## Crystals that contain titanium and their calculated minimum direct gaps

Using CP2K 2026.2 with PBE, we computed the minimum direct gaps of 9 crystals that contain titanium, and the table reports the results. All structures used here were relaxed beforehand with r2SCAN. The mean atomic mass in the table is not a result of the calculations but follows directly from the formula.

| crystal | structure | minimum direct gap (eV) | mean atomic mass (u) |
|---|---|---|---|
| BaTiF6 | P2/m | 1.132 | 37.4 |
| TiRuO3 | R3c | 0.459 | 39.4 |
| ZrTiPb2O6 | R3m | 2.764 | 64.9 |
| Ba3ZrTi2O9 | P4mm | 2.030 | 49.5 |
| Mg2HfTiO6 | Fm-3m | 1.184 | 37.1 |
| TiGeO4 | P6_3mc | 4.323 | 30.7 |
| ZrHfTi2O8 | Pmm2 | 2.290 | 41.1 |
| ZrTiS4 | P-4m2 | 0.344 | 44.6 |
| Ti3SiO8 | C2/m | 1.430 | 25.0 |

The data give no clear sign that the mean atomic mass depends on the minimum direct gap. The minimum direct gap ranges from 0.344 eV for ZrTiS4 to 4.323 eV for TiGeO4.